## Computed lattice parameter a and density for crystals with the cubic perovskite structure that contain oxygen

We calculated the lattice parameter a and density of 10 crystals with the cubic perovskite structure that contain oxygen. The calculations used revTPSS and were run in VASP 6.6.1. The calculations do not give the mean atomic mass. It is derived from the formula of each crystal.

| crystal | a (Å) | density (g/cm³) | mean atomic mass (u) |
|---|---|---|---|
| CaTiO3 | 3.878 | 3.871 | 27 |
| ScAlO3 | 3.623 | 4.188 | 24 |
| AlGaO3 | 3.638 | 4.991 | 29 |
| SrTiO3 | 3.930 | 5.021 | 37 |
| BaTiO3 | 4.016 | 5.979 | 47 |
| BaSnO3 | 4.153 | 7.048 | 61 |
| BaPbO3 | 4.328 | 8.040 | 79 |
| LaLuO3 | 4.162 | 8.335 | 72 |
| BaTaO3 | 4.098 | 8.838 | 73 |
| SnPbO3 | 4.103 | 8.990 | 75 |

BaPbO3 has the largest lattice parameter a in the table, 4.328 Å. ScAlO3 has the smallest, 3.623 Å. Crystals with a larger lattice parameter a mostly have a higher mean atomic mass as well. BaSnO3 and BaTaO3 go against this. BaSnO3 has a larger lattice parameter a (4.153 Å against 4.098 Å), yet its mean atomic mass is lower (61 u against 73 u). LaLuO3 and SnPbO3 form one more exception. The lattice parameter a is larger for LaLuO3 (4.162 Å) than for SnPbO3 (4.103 Å). The mean atomic mass, however, is lower for LaLuO3. It is 72 u, compared with 75 u for SnPbO3. The mean lattice parameter a is 4.149 Å for the 4 crystals that contain barium, and 3.889 Å for the others.